Calculated density of states near the Fermi level, density and mean nearest-neighbour distance of crystals of four elements

For 14 crystals of four elements, the table gives density of states near the Fermi level, density and mean nearest-neighbour distance. The values come from optB86b-vdW calculations run in VASP 6.6.1. Only the mean atomic mass is not calculated. It is fixed by the formula.

```
crystal            DOS within 0.2 eV of the Fermi level (states/eV per atom)  mean atomic mass (u)  density (g/cm³)  mean nearest-neighbour distance (Å)
Si2GeSnN4 (I-4)                                                        0.140                    38            4.949                               1.9355
HfTi2CN2 (I4/mmm)                                                      0.381                    52            8.257                               2.1222
GaIn2AsN2 (P3m1)                                                       0.097                    67            6.173                               2.1440
HfTi2MoN4 (Pmm2)                                                       0.500                    53            8.757                               2.1448
Nb3GeSnC3 (P3m1)                                                       0.482                    63            6.127                               2.1868
TaWMoN3 (P3m1)                                                         0.465                    84           13.389                               2.1889
Ti4ZnSnN2 (P-6m2)                                                      0.589                    50            6.141                               2.2789
Mn3GaCo3Si (P4mm)                                                      0.853                    55            8.115                               2.4090
NbFeSe2S2 (P-6m2)                                                      0.695                    62            5.450                               2.4404
TaAlCoCu (Pmm2)                                                        0.669                    83           10.050                               2.4452
HfAlCoCu (Pmm2)                                                        0.695                    82            9.453                               2.4701
ScPb2PS6 (Fm-3m)                                                       0.480                    68            5.410                               2.4821
ZrTi2TaSi4 (Pmmm)                                                      0.556                    60            6.350                               2.6217
LiY2MgNi (Cmmm)                                                        0.690                    54            3.904                               2.7873
```

As a rule, the entries with a higher density of states near the Fermi level are also those with a larger mean nearest-neighbour distance. Compare Mn3GaCo3Si with ZrTi2TaSi4. Mn3GaCo3Si has the higher density of states near the Fermi level, 0.853 states/eV per atom against 0.556 states/eV per atom, and still its mean nearest-neighbour distance of 2.4090 Å is smaller than the 2.6217 Å of ZrTi2TaSi4. LiY2MgNi and Si2GeSnN4 mark the two ends of the range in mean nearest-neighbour distance, with 2.7873 Å and 1.9355 Å. Some of these crystals exist only on paper, and calculations like these cannot show which ones can be made.